**Computed values of density and volume per atom for crystals that contain thallium**

For 14 crystals that contain thallium, the table gives the density and volume per atom as calculated with PBEsol in GPAW 26.7.0. The mean atomic mass requires no calculation of the crystal. It follows from the formula alone.

| crystal | structure | density (g/cm³) | volume per atom (Å³) | mean atomic mass (u) |
|---|---|---|---|---|
| CsMg2TlCl6 | P-6m2 | 3.823 | 26.0 | 59.9 |
| RbTl2BiI6 | Fm-3m | 4.790 | 50.8 | 146.5 |
| CaTl2Si2 | P4mm | 5.900 | 28.4 | 101.0 |
| TlAsS2 | R-3m | 6.497 | 21.9 | 85.9 |
| VTl3SeS3 | R3m | 6.653 | 26.2 | 104.9 |
| NaTlF2 | R-3m | 6.790 | 16.2 | 66.3 |
| ScTlSe2 | R-3m | 6.795 | 24.9 | 101.8 |
| ZnTl2GeSe4 | I-42m | 7.143 | 25.1 | 107.8 |
| NaTl | Fd-3m | 7.308 | 25.8 | 113.7 |
| TlCu2Te2 | I4/mmm | 8.318 | 23.4 | 117.3 |
| HfAlTlBi2 | P-4m2 | 8.905 | 30.9 | 165.6 |
| TlAs2 | P6/mmm | 8.942 | 21.9 | 118.1 |
| InTl | R-3m | 9.933 | 26.7 | 159.6 |
| TlPd3 | I4/mmm | 13.491 | 16.1 | 130.9 |

- As a tendency, the density is higher in those crystals whose mean atomic mass is higher.
- The tendency does not hold for RbTl2BiI6 and ScTlSe2. Although RbTl2BiI6 has a higher mean atomic mass (146.5 u, compared with 101.8 u), its density is lower: 4.790 g/cm³ against 6.795 g/cm³.
- Since density is mean atomic mass over volume per atom, RbTl2BiI6 can fall below ScTlSe2 in density despite its heavier atoms. Its atoms occupy more room, at 50.8 Å³ compared with 24.9 Å³.
- HfAlTlBi2 and TlPd3 form a second exception: HfAlTlBi2 has the higher mean atomic mass (165.6 u against 130.9 u), yet its density is lower (8.905 g/cm³ against 13.491 g/cm³).
- That HfAlTlBi2 is less dense than TlPd3 although its atoms are heavier is explained by the space they occupy. Each atom of HfAlTlBi2 takes 30.9 Å³, each atom of TlPd3 only 16.1 Å³.
- No crystal here exceeds TlPd3 in density, and none falls below CsMg2TlCl6.